The table below lists distance to the site's neighbours and change in volume per atom for 7 point defects in crystals that contain selenium, calculated with rVV10 in the unnamed plane-wave code.

| crystal | crystal structure | defect | mean distance to neighbours (Å) | change in volume (%) |
|---|---|---|---|---|
| TiNbSe | P4/nmm | Te-doped, cell of 24 atoms | 2.86 | 2.242 |
| TiSe5 | Cmcm | 5% Te | 2.76 | 1.274 |
| Mo2TeSeS2 | P3m1 | Bi-doped, cell of 36 atoms | 2.91 | 1.176 |
| PtSnSe4 | P-3m1 | Sb-doped, cell of 24 atoms | 2.84 | 0.218 |
| WMoSe2S2 | Pm | Cl-doped, cell of 24 atoms | 2.57 | −0.257 |
| HfSe2 | CdI2 type | Re-doped, cell of 54 atoms | 2.62 | −0.802 |
| Se | P3_121 | 11.1% Cu | 2.47 | −8.676 |

Distance to the site's neighbours generally follows change in volume per atom: crystals whose change in volume per atom is larger mostly have a larger distance to the site's neighbours. An exception: Te-doped TiNbSe has a change in volume per atom of 2.242 % against 1.176 % for Bi-doped Mo2TeSeS2, so the larger value, but a distance to the site's neighbours of 2.86 Å against 2.91 Å, which is smaller.